A table of crystals of space group C222 that contain nitrogen with formation energy, lattice parameter a and density

We ran PBEsol in VASP 6.6.1 on 11 crystals of space group C222 that contain nitrogen. What came out is the formation energy, lattice parameter a and density you see in the table. Keep this in mind: some of these crystals exist only on paper. Calculations of this kind do not show which ones can be made.

```
crystal        formation energy (eV/atom)   a (Å)  density (g/cm³)
Y2Sc5AlN8                          -1.817  6.4450            4.787
Ti8CN3                             -1.273  5.8424            4.832
Y2Sc5GaN8                          -1.702  6.4664            5.108
Y3AlGa4N8                          -0.844  6.5221            6.229
Y3AlGaIn3N8                        -0.738  6.5639            6.832
Y3AlIn4N8                          -0.735  6.6390            7.040
Li2TaNb3In2N8                      -0.710  6.1771            7.976
Li2Ta3NbIn2N8                      -0.717  6.1795            9.728
Zr4Ta4SiCN4                        -0.924  6.5516           10.219
Ta4Nb4SiCN4                        -0.699  6.3057           11.057
Ta4W4SiCN4                         -0.217  6.1924           14.938
```

Which crystal has the largest lattice parameter a? That's Y3AlIn4N8, at 6.6390 Å. The smallest belongs to Ti8CN3, at 5.8424 Å. What about the formation energy and the lattice parameter a? In this table I don't see a clear link between them. Now group them. Crystals that contain yttrium: 5 of them, mean lattice parameter a 6.5273 Å. All the others: mean lattice parameter a 6.2081 Å.